Formation energy, volume per atom and band gap computed for crystals of space group P3m1

For 9 crystals of space group P3m1, the table reports formation energy, volume per atom and band gap as obtained from calculations with r2SCAN+D3(BJ). These calculations were carried out in the unnamed code. Unlike the other columns, the mean atomic mass comes from the formula alone.

| crystal | formation energy (eV/atom) | volume per atom (Å³) | mean atomic mass (u) | band gap (eV) |
|---|---|---|---|---|
| AlGa2P3 | -0.5906 | 20.091 | 43 | 1.76 |
| ScInS3 | -1.3714 | 24.253 | 51 | 1.86 |
| Nb3VC2 | -0.5609 | 13.160 | 59 | 0.00 |
| ReW2MoS8 | -0.8670 | 17.893 | 76 | 0.00 |
| ScInSe3 | -1.1435 | 27.699 | 79 | 1.36 |
| NbPtSe3S | -0.7386 | 21.481 | 93 | 0.00 |
| Hf4TiSe8S2 | -1.5585 | 23.981 | 97 | 0.24 |
| ScInTe3 | -0.7212 | 34.648 | 109 | 0.58 |
| Y2Bi2AsCl | -0.8375 | 29.805 | 118 | 0.00 |

ScInTe3 shows the largest volume per atom in the table, with 34.648 Å³. Nb3VC2 lies at the other end, with 13.160 Å³. Where the mean atomic mass is higher, the volume per atom is usually larger as well. Nb3VC2 runs against this tendency when compared with AlGa2P3. Its mean atomic mass is higher, with 59 u as opposed to 43 u. Its volume per atom, however, is smaller, with 13.160 Å³ as opposed to 20.091 Å³. The series ScInS3 24.253 Å³, ScInSe3 27.699 Å³, ScInTe3 34.648 Å³ differs only in one element, taken from successive rows of one group. Along it, the volume per atom increases at each step. A mean volume per atom of 28.867 Å³ is found for the 3 crystals that contain indium. The other crystals give a mean of 21.069 Å³.